This update covers 17 films that contain cadmium, with the minimum direct gap, electron affinity and ionisation energy of each calculated with HSE06@PBE in GPAW. Before these calculations, we relaxed all structures with PBE.

| crystal | crystal structure | film | minimum direct gap (eV) | electron affinity (eV) | ionisation energy (eV) |
|---|---|---|---|---|---|
| Zn2Cd2Hg2Te3Se3(010) | – | 9 Å, Se at the surface | 1.420 | 4.391 | 5.810 |
| Cd2TeSe(110) | – | 9 Å, Te at the surface | 1.858 | 3.856 | 5.714 |
| Cd7Se2S5(110) | – | 15 Å, Se at the surface | 2.007 | 4.338 | 6.345 |
| ZnCdHg2S4(010) | Cm | 8.2 Å | 2.072 | 4.436 | 6.509 |
| CdSnO3(100) | C2/m | 5.8 Å | 2.289 | 5.988 | 8.276 |
| CdS(110) | zinc blende | 12.6 Å | 2.293 | 4.373 | 6.666 |
| CdPbTeS(11-20) | R3m | 8.5 Å | 2.409 | 3.281 | 5.690 |
| CdTe(11-20) | wurtzite | 7.0 Å | 2.411 | 3.519 | 5.930 |
| ZnCd2SeS2(11-20) | P3m1 | 8.3 Å | 2.570 | 4.041 | 6.611 |
| ZnCd2Se2S(010) | Cm | 4.2 Å | 2.981 | 3.531 | 6.512 |
| MgCdTe2(11-20) | R3m | 4.6 Å | 3.048 | 3.100 | 6.149 |
| Zn2CdSe3(11-20) | P3m1 | 4.2 Å | 3.053 | 3.445 | 6.497 |
| MgCdSeS(11-20) | P3m1 | 6.3 Å | 3.094 | 3.497 | 6.591 |
| ZnCdSeS(11-20) | R3m | 4.1 Å | 3.184 | 3.496 | 6.681 |
| ZnCdSe2(11-20) | P3m1 | 4.2 Å | 3.219 | 3.439 | 6.658 |
| Zn2CdSeS2(100) | Imm2 | 4.0 Å | 3.294 | 3.262 | 6.557 |
| MgCdO2(110) | P4/mmm | 6.9 Å | 3.310 | 3.614 | 5.386 |

Where the electron affinity is larger, the minimum direct gap is usually smaller. MgCdO2(110) and CdPbTeS(11-20) go against this. The electron affinity of MgCdO2(110) is larger (3.614 eV versus 3.281 eV), but its minimum direct gap, 3.310 eV, is larger than the 2.409 eV of CdPbTeS(11-20). The electron affinity is largest for CdSnO3(100) and smallest for MgCdTe2(11-20), with values of 5.988 eV and 3.100 eV.